# Table of work function and density of states near the Fermi level for films that contain nickel

For 16 films that contain nickel, the work function and density of states near the Fermi level were calculated with LDA. The program used was SIESTA. The table below shows the results. The crystal structures were relaxed beforehand with a different method, PBE.

| crystal | crystal structure | film | work function (eV) | DOS within 0.2 eV of the Fermi level (states/eV per atom) |
|---|---|---|---|---|
| Fe2CoNi(100) | Imm2 | 4.9 Å | 4.22 | 1.00 |
| Ni2AgAu(010) | C2/m | 8.3 Å | 4.70 | 1.29 |
| Ni2Au(100) | C2/m | 19.6 Å | 5.31 | 1.63 |
| Fe3Ni2(0001) | R-3m | 12.3 Å | 3.69 | 1.40 |
| CoNi2(11-20) | – | 8 Å, Co at the surface | 4.32 | 1.68 |
| Ni3Pt(001) | C2/c | 7.3 Å | 5.24 | 1.80 |
| NiPd2RuGe2(001) | P-4m2 | 19.5 Å | 4.85 | 0.92 |
| Nb3ZnNi(110) | I4mm | 9.3 Å | 4.45 | 0.88 |
| NiIrSi2(100) | Pmn2_1 | 7.0 Å | 4.89 | 0.51 |
| NiPd2IrGe2(001) | P-4m2 | 12.9 Å | 4.87 | 0.49 |
| TaNi3(100) | Pmmn | 6.4 Å | 4.84 | 0.46 |
| Hf2AlNi2(100) | P4/mbm | 7.0 Å | 3.61 | 0.81 |
| MnNiAs(110) | half-Heusler | 4.0 Å | 4.39 | 0.65 |
| AlNiCu(100) | Imm2 | 6.8 Å | 4.24 | 0.58 |
| TiAlNiRu(110) | P4mm | 8.7 Å | 4.50 | 0.50 |
| AlNi(110) | CsCl type | 10.2 Å | 4.83 | 0.50 |

Knowing the density of states near the Fermi level of a crystal in this table does not tell us much about its work function. The largest work function in the table belongs to Ni2Au(100) (5.31 eV), and the smallest to Hf2AlNi2(100) (3.61 eV).